**Volume per atom, Fermi velocity and density across crystals that contain niobium**

The table lists volume per atom, Fermi velocity and density for 14 crystals that contain niobium, calculated with PBEsol in GPAW.

```
crystal	volume per atom (Å³)	mean Fermi velocity (×10⁵ m/s)	density (g/cm³)
TaNbC2 (P4/mmm)	10.96	8.66	11.280
NbMo (Cmmm)	16.24	7.88	9.655
NbIr (P4/mmm)	15.51	6.22	15.260
TaNbW2 (P2/m)	16.45	5.91	16.186
NbMoCN (R3m)	10.55	5.21	8.457
HfNbCN (P3m1)	11.23	4.81	10.995
NbH (I4/mmm)	9.78	4.73	7.970
Ta2NbIr (Heusler)	16.39	3.56	16.386
TaNbC2 (Pmm2)	11.32	3.55	10.920
TiNbGe2 (R-3m)	17.15	3.47	6.924
TaNbC2 (Imm2)	11.31	3.27	10.930
NbCo (CsCl type)	14.10	3.22	8.941
Nb2C (P-3m1)	13.75	2.89	7.962
NbMnInCo (F-43m)	14.08	1.59	9.485
```

The largest volume per atom is found for TiNbGe2 and the smallest volume per atom for NbH, at 17.15 Å³ and 9.78 Å³. The volume per atom varies without clear regard to the density. Density equals the mean atomic mass divided by the volume per atom. With mass in u and volume in Å³, multiplying by 1.6605 gives g/cm³. For NbH and Nb2C, the density is nearly equal (7.970 g/cm³, 7.962 g/cm³), whereas the volume per atom is clearly not (9.78 Å³, 13.75 Å³).